**Defect formation energy and gap between filled and empty levels of point defects in crystals that contain iron**

Here we look at 10 point defects in crystals that contain iron. For each one, PBEsol calculations in GPAW gave the defect formation energy and gap between filled and empty levels shown in the table.

```
crystal    crystal structure                                                                        defect  defect formation energy (eV)  gap between filled and empty levels (eV)
Ti2FeCuO6                 R3                                                  Cu vacancy, cell of 39 atoms                          0.37                                      0.00
BiFeO3                   R3c                                           Fe-on-Bi antisite, cell of 30 atoms                          1.22                                      0.51
AlFeBi2O6                 R3                             Al-on-Bi antisite (site 2 of 2), cell of 40 atoms                         -2.21                                      0.74
FeRuS4                  P2/m  Fe-on-Ru antisite, +1.5% biaxial strain in the (010) plane, cell of 24 atoms                         -0.01                                      0.66
FePI                  Pmn2_1                                            Fe-on-P antisite, cell of 24 atoms                          2.70                                      0.32
KFeSe2                  C2/c                                                  Fe vacancy, cell of 31 atoms                          2.16                                      0.10
TaFeSb                 I-4m2         Sb vacancy, −0.5% biaxial strain in the (001) plane, cell of 23 atoms                          6.08                                      0.00
Fe2Se3O9              P6_3/m                                                  Fe vacancy, cell of 27 atoms                          4.02                                      0.00
NbFeSb          half-Heusler                                                  Sb vacancy, cell of 23 atoms                          6.11                                      0.00
FeAs2                   Pnnm                                                  Fe vacancy, cell of 23 atoms                          1.33                                      0.05
```

In most cases a crystal with a larger gap between filled and empty levels than another has a lower defect formation energy. The Cu vacancy in Ti2FeCuO6 and the Fe-on-P antisite in FePI break the rule: the Fe-on-P antisite in FePI has a larger gap between filled and empty levels (0.32 eV against 0.00 eV) and still a higher defect formation energy (2.70 eV against 0.37 eV). The defects are neutral, and their energies are for atoms exchanged with the pure elements.